## Crystals of the WC type: calculated minimum optical phonon frequency, lattice parameter c, density of states near the Fermi level and maximum zone-centre phonon frequency without LO shift

For 12 crystals of the WC type, the minimum optical phonon frequency, lattice parameter c, density of states near the Fermi level and maximum zone-centre phonon frequency without LO shift were computed with PBEsol. The program used was SIESTA. The table summarises the results.

| crystal | min. optical phonon at Γ (cm⁻¹) | c (Å) | DOS within 0.2 eV of the Fermi level (states/eV per atom) | max. phonon at Γ, no LO shift (cm⁻¹) |
|---|---|---|---|---|
| WC | 588.6 | 2.8324 | 0.15 | 622 |
| TaP | 342.8 | 3.3171 | 0.15 | 367 |
| AlCu | 182.8 | 4.0626 | 0.23 | 335 |
| InAg | 78.2 | 4.6132 | 0.27 | 168 |
| MgZn | 161.6 | 4.5113 | 0.30 | 302 |
| LiPd | 196.1 | 4.1425 | 0.31 | 407 |
| LiPb | 179.3 | 4.6490 | 0.35 | 362 |
| InPd | 117.8 | 4.1905 | 0.44 | 198 |
| CdPb | 38.0 | 5.2916 | 0.44 | 111 |
| MgPb | 85.2 | 5.1531 | 0.46 | 195 |
| PtMo | 150.3 | 4.4938 | 0.76 | 220 |
| AgRu | 89.5 | 4.7424 | 1.38 | 220 |

The table suggests a connection between density of states near the Fermi level and lattice parameter c. Crystals with a higher density of states near the Fermi level usually show a larger lattice parameter c as well. Not every crystal fits this picture. For InPd the density of states near the Fermi level is 0.44 states/eV per atom, which is higher than the 0.27 states/eV per atom of InAg, but for InAg the lattice parameter c is 4.6132 Å, and that of InPd, 4.1905 Å, is smaller. The same kind of deviation appears for PtMo and LiPb. The density of states near the Fermi level is higher for PtMo (0.76 states/eV per atom) than for LiPb (0.35 states/eV per atom), and yet PtMo has the smaller lattice parameter c, 4.4938 Å compared with 4.6490 Å.